Below are 9 point defects in crystals that contain oxygen. We calculated their density of states near the Fermi level, change in volume per atom and distance to the site's neighbours with PBEsol, using SIESTA 5.4.2.

| crystal | crystal structure | defect | DOS within 0.4 eV of the Fermi level (states/eV per atom) | change in volume (%) | mean distance to neighbours (Å) |
|---|---|---|---|---|---|
| NbVCO | R3m | 14.3% P | 0.51 | 3.442 | 2.40 |
| ZnCuO2 | P3m1 | 11.1% Bi | 0.65 | 3.621 | 2.26 |
| La2BiO2 | I4/mmm | 10% Lu | 0.17 | -1.972 | 2.19 |
| BaSrNb2O6 | P4/mmm | 16.7% F | 0.36 | 2.485 | 2.06 |
| Sr2RuSnO6 | I4/m | 16.7% N | 0.46 | 0.678 | 1.99 |
| Sr2HfRuO6 | I4/m | 8.33% N | 0.45 | 0.192 | 1.97 |
| VAgSeO | Pmm2 | 25% N | 0.44 | 1.320 | 1.83 |
| Ba2CaOsO6 | Fm-3m | 8.33% N | 0.35 | 0.594 | 1.75 |
| CdCO | I2_12_12_1 | N-doped, cell of 24 atoms | 0.15 | -2.890 | 1.53 |

Of all crystals in the table, ZnCuO2 with 11.1% Bi has the largest change in volume per atom (3.621 %). N-doped CdCO has the smallest change in volume per atom (-2.890 %). Compare the density of states near the Fermi level and change in volume per atom columns. Mostly, where the density of states near the Fermi level is higher, the change in volume per atom is larger too. Not all crystals follow it. Sr2RuSnO6 with 16.7% N has a higher density of states near the Fermi level than BaSrNb2O6 with 16.7% F, 0.46 states/eV per atom versus 0.36 states/eV per atom. Its change in volume per atom, however, is smaller: 0.678 % versus 2.485 %.